Defect formation energy and maximum gap near the Fermi level of point defects in crystals that contain tungsten

The table below lists the defect formation energy and maximum gap near the Fermi level of 10 point defects in crystals that contain tungsten, all calculated with r2SCAN+rVV10 in VASP.

```
crystal       crystal structure                                             defect  defect formation energy (eV)  max. gap near the Fermi level (eV)
W2Mo2TeSe7                   Cm                   F interstitial, cell of 25 atoms                         -0.53                                0.79
WSe2                   P6_3/mmc                       Se vacancy, cell of 23 atoms                          2.35                                0.64
WMo2Te4Se2                P-6m2                   H interstitial, cell of 37 atoms                          0.65                                0.62
W4TeSe7                    P3m1         Se vacancy (site 6 of 7), cell of 35 atoms                          3.41                                0.52
W4Se7S                       Pm         Se vacancy (site 3 of 7), cell of 23 atoms                          3.16                                0.50
WMo3Te7Se                  P3m1   W-on-Mo antisite (site 3 of 3), cell of 36 atoms                          0.55                                0.48
WMoSe2S2                   P3m1         Se vacancy (site 3 of 4), cell of 35 atoms                          2.79                                0.47
W2Mo2Te5Se2S                 Cm         Te vacancy (site 5 of 5), cell of 23 atoms                          2.39                                0.41
WMoTe2Se2                  P3m1  Te-on-Se antisite (site 1 of 4), cell of 48 atoms                          0.73                                0.35
W2Te2SeS                   P3m1         Te vacancy (site 2 of 2), cell of 23 atoms                          1.97                                0.29
```

The highest defect formation energy in the table belongs to the Se vacancy in W4TeSe7, at 3.41 eV, while the F interstitial in W2Mo2TeSe7 has the lowest, at -0.53 eV. Within this table, the defect formation energy and the maximum gap near the Fermi level show no clear relation to each other. A similar defect formation energy, 2.35 eV for the Se vacancy in WSe2 and 2.39 eV for the Te vacancy in W2Mo2Te5Se2S, does not mean a similar maximum gap near the Fermi level here: the values are 0.64 eV and 0.41 eV.

The defects are neutral, and their energies are for atoms exchanged with the pure elements.